### Crystals of space group Pmm2 that contain selenium, computed effective electron mass, effective hole mass and mean nearest-neighbour distance

The table lists effective electron mass, effective hole mass and mean nearest-neighbour distance for 9 crystals of space group Pmm2 that contain selenium, calculated with LDA in CP2K. Atomic masses were taken from the formulas. They are not calculation output.

\begin{tabular}{lrrrr}
\hline
crystal & electron mass (mₑ) & hole mass (mₑ) & mean nearest-neighbour distance (Å) & mean atomic mass (u) \\
\hline
MgMnTeSe & 0.511 & 0.8 & 2.543 & 71.45 \\
MgMnSeS & 1.339 & 0.4 & 2.423 & 47.57 \\
Mg2Cd2Te2SeS & 0.123 & 0.3 & 2.592 & 79.96 \\
MgCdTeSe & 0.110 & 0.3 & 2.644 & 85.82 \\
Zn6Te2SeS3 & 0.116 & 0.2 & 2.390 & 68.55 \\
Zn4Te3Se & 0.088 & 0.2 & 2.519 & 90.41 \\
Cd6Te2SeS3 & 0.052 & 0.1 & 2.589 & 92.07 \\
MgHgTeSe & 0.049 & 0.1 & 2.649 & 107.87 \\
Cd4Te2SeS & 0.044 & 0.1 & 2.623 & 101.98 \\
\hline
\end{tabular}

The largest mean nearest-neighbour distance in the table belongs to MgHgTeSe (2.649 Å), the smallest to Zn6Te2SeS3 (2.390 Å). Crystals with a higher mean atomic mass mostly have a larger mean nearest-neighbour distance as well. Zn4Te3Se and Mg2Cd2Te2SeS break the pattern. Mean atomic mass: 90.41 u for Zn4Te3Se, 79.96 u for Mg2Cd2Te2SeS. Mean nearest-neighbour distance: 2.519 Å for Zn4Te3Se, 2.592 Å for Mg2Cd2Te2SeS, so the mean nearest-neighbour distance of Zn4Te3Se is smaller.